The table below lists the band gap, electron affinity and ionisation energy of 18 films that contain aluminium, calculated with PBE in VASP. Before these calculations, the structures were relaxed with a different method, PBEsol.

| crystal | crystal structure | film | band gap (eV) | electron affinity (eV) | ionisation energy (eV) |
|---|---|---|---|---|---|
| NbAlO4(100) | C2/m | 11.6 Å | 3.364 | 4.3 | 7.69 |
| Al2O3(11-20) | R-3c | 9.5 Å | 3.298 | 3.6 | 6.93 |
| LiAlO2(001) | P4_12_12 | 7.8 Å | 3.819 | 2.5 | 6.29 |
| YAlO3(11-20) | P3m1 | 9.9 Å | 3.399 | 2.5 | 5.89 |
| Al2B3N5(100) | C2 | 12.5 Å | 3.537 | 2.1 | 5.60 |
| Al3AsP2(11-20) | P3m1 | 9.8 Å | 0.884 | 4.7 | 5.55 |
| AlH3(100) | Pnnm | 8.1 Å | 2.610 | 2.9 | 5.51 |
| Al2GaInP4(11-20) | R3m | 9.8 Å | 1.032 | 4.4 | 5.48 |
| Al2BAs3(11-20) | P3m1 | 3.8 Å | 1.521 | 3.9 | 5.44 |
| Al5As2P3(100) | Imm2 | 5.9 Å | 0.305 | 5.1 | 5.44 |
| Li2AlGaO4(010) | C2/m | 4.3 Å | 2.028 | 3.3 | 5.32 |
| AlTlAsP(11-20) | P3m1 | 8.2 Å | 1.204 | 4.1 | 5.31 |
| Al5InAs6(010) | Cm | 6.1 Å | 0.302 | 5.0 | 5.30 |
| Al2Ga2InSb5(11-20) | R3m | 4.4 Å | 1.178 | 3.7 | 4.91 |
| AlSb(110) | zinc blende | 8.7 Å | 0.691 | 4.2 | 4.85 |
| AlBP2(11-20) | P3m1 | 10.5 Å | 0.702 | 4.1 | 4.80 |
| ScAlInN3(11-20) | P3m1 | 9.4 Å | 0.384 | 3.8 | 4.17 |
| Sc2AlN3(001) | Immm | 18.3 Å | 0.644 | 2.7 | 3.32 |

- Crystals with a higher ionisation energy tend to have a larger band gap as well, although the trend is not strict.
- This does not hold for Al3AsP2(11-20) and Li2AlGaO4(010). Although the ionisation energy of Al3AsP2(11-20) is higher (5.55 eV compared with 5.32 eV), its band gap is smaller (0.884 eV compared with 2.028 eV).
- Of the crystals listed, 5 contain oxygen. Their mean ionisation energy is 6.42 eV, while the others have a mean of 5.05 eV.
- AlH3(100) and Al5As2P3(100) are practically equal in ionisation energy (5.51 eV, 5.44 eV) yet differ clearly in band gap (2.610 eV, 0.305 eV).
- The ionisation energy ranges from 3.32 eV for Sc2AlN3(001) to 7.69 eV for NbAlO4(100).